For 16 nickel-doped crystals, substitution energy and gap between filled and empty levels were computed using r2SCAN in VASP, and the results are collected below.

| crystal | crystal structure | defect | substitution energy (eV) | gap between filled and empty levels (eV) |
|---|---|---|---|---|
| Ga4CdO7 | C2/c | Ni-doped, cell of 24 atoms | 3.478 | 1.38 |
| MgO | rock salt | Ni-doped, cell of 54 atoms | 3.634 | 3.28 |
| ZnH2O2 | – | Ni-doped, sheet, cell of 45 atoms | 0.779 | 2.36 |
| LiZnP | half-Heusler | Ni-doped, cell of 48 atoms | 2.302 | 0.00 |
| SrSi2 | P4_132 | Ni-doped, cell of 24 atoms | -0.300 | 0.00 |
| SrTiO3 | I4/mcm | Ni-doped, cell of 40 atoms | 8.347 | 0.54 |
| GeO2 | P3_121 | Ni-doped, cell of 27 atoms | 4.964 | 0.51 |
| CdSiP2 | I-42d | Ni-doped, cell of 40 atoms | 0.947 | 0.23 |
| PtP2 | Pa-3 | Ni-doped, cell of 24 atoms | 1.376 | 0.58 |
| ScPtSb | half-Heusler | Ni-doped, cell of 24 atoms | 1.111 | 0.57 |
| Li6BrClO2 | P4/mmm | Ni-doped, cell of 30 atoms | 3.082 | 1.03 |
| ZnAlInO4 | Imma | Ni-doped, cell of 28 atoms | 1.404 | 0.22 |
| Cu2ZnSnS4 | I-4 | Ni-doped, cell of 32 atoms | 1.194 | 0.00 |
| Ge3N4 | P6_3/m | Ni-doped, cell of 42 atoms | 3.653 | 0.21 |
| C | diamond | Ni-doped, cell of 54 atoms | 7.577 | 0.00 |
| SiC | P3m1 | Ni-doped, cell of 70 atoms | 4.387 | 0.00 |

Here the substitution energy gives no useful hint about the gap between filled and empty levels. At 8.347 eV, the substitution energy of Ni-doped SrTiO3 is the highest in the set, while Ni-doped SrSi2 sits at the bottom with -0.300 eV. For Ni-doped MgO the substitution energy is 3.634 eV and for Ni-doped Ge3N4 it is 3.653 eV, nearly equal. The gap between filled and empty levels, however, is 3.28 eV for Ni-doped MgO and 0.21 eV for Ni-doped Ge3N4.

The defects are neutral. Their energies are for atoms exchanged with the pure elements.